The following table holds results for 10 crystals of four elements, namely their formation energy and volume per atom. These were computed with PET-OMAD-S+D3(BJ) in UPET.

```
crystal,structure,formation energy (eV/atom),volume per atom (Å³)
AlAgSi2N4,I-4,-0.97,10.3
MgZn2CdS4,Pm,-0.95,20.7
ScNbP2Br2,Pm,-0.91,21.5
WMoSe2S2,Pm,-0.84,17.6
ScAl3In4N8,Pm,-0.76,13.1
MgZn2CdSe4,Pm,-0.69,23.9
Al4TeSeS2,P3m1,-0.60,23.0
MgZn2CdTe4,Pm,-0.39,29.6
GaInSbAs,P3m1,-0.05,27.4
Al2In2Sb3As,Cmm2,-0.05,29.1
```

At 29.6 Å³, the volume per atom of MgZn2CdTe4 is the largest in this set, while AlAgSi2N4 has the smallest volume per atom, 10.3 Å³. The formation energy mostly follows the volume per atom, so that a larger volume per atom tends to come with a higher formation energy. This does not hold for MgZn2CdS4 and ScAl3In4N8. Although MgZn2CdS4 has the larger volume per atom of the two (20.7 Å³ against 13.1 Å³), its formation energy is lower, at −0.95 eV/atom against −0.76 eV/atom. In the series MgZn2CdS4 20.7 Å³, MgZn2CdSe4 23.9 Å³, MgZn2CdTe4 29.6 Å³, only one element changes, moving down a group of the periodic table, and the volume per atom rises at each step.